Each row is one of 12 films that contain zinc. The columns give the band gap, electron affinity and ionisation energy. These were calculated in GPAW with PBE. All structures had been relaxed with PBEsol first. That is a different method from the one used here.

| crystal | crystal structure | film | band gap (eV) | electron affinity (eV) | ionisation energy (eV) |
|---|---|---|---|---|---|
| Na2Zn2S3(010) | P2_1/c | 10.6 Å | 2.394 | 2.6 | 4.970 |
| Zn5SeS4(010) | Cm | 7.7 Å | 2.451 | 3.5 | 5.998 |
| MgZnO2(11-20) | R3m | 9.7 Å | 1.932 | 3.6 | 5.510 |
| MgZnCdO3(11-20) | P3m1 | 10.0 Å | 1.173 | 4.4 | 5.617 |
| LiZnPS4(100) | I-4 | 8.6 Å | 2.714 | 3.3 | 6.043 |
| MgZn2Te3(11-20) | P3m1 | 4.4 Å | 2.718 | 2.8 | 5.512 |
| ZnWO4(001) | – | 7 Å, O at the surface | 2.204 | 5.4 | 7.586 |
| ZnGaPS(11-20) | R3m | 7.6 Å | 2.031 | 3.7 | 5.726 |
| MgZnSe2(11-20) | – | 8 Å, Se at the surface | 2.468 | 3.6 | 6.078 |
| ZnCdSe2(11-20) | R3m | 4.1 Å | 2.121 | 3.6 | 5.742 |
| HgZnTe2(11-20) | R3m | 8.9 Å | 1.192 | 3.8 | 5.007 |
| ZnTe(10-10) | P6_422 | 9.9 Å | 1.035 | 3.8 | 4.826 |

The band gap and the electron affinity tend to move in opposite directions. A larger band gap mostly goes with a smaller electron affinity. Compare ZnWO4(001) and MgZnO2(11-20). ZnWO4(001) has a larger band gap, 2.204 eV against 1.932 eV. Yet its electron affinity is larger, 5.4 eV against 3.6 eV. The trend likewise fails for LiZnPS4(100) and Na2Zn2S3(010). With 2.714 eV, LiZnPS4(100) has a larger band gap than Na2Zn2S3(010) at 2.394 eV. But LiZnPS4(100) has a larger electron affinity: 3.3 eV against 2.6 eV. Mean band gap of the 4 crystals that contain sulfur: 2.397 eV. Mean band gap of the others: 1.855 eV. The band gap ranges from 1.035 eV for ZnTe(10-10) to 2.718 eV for MgZn2Te3(11-20).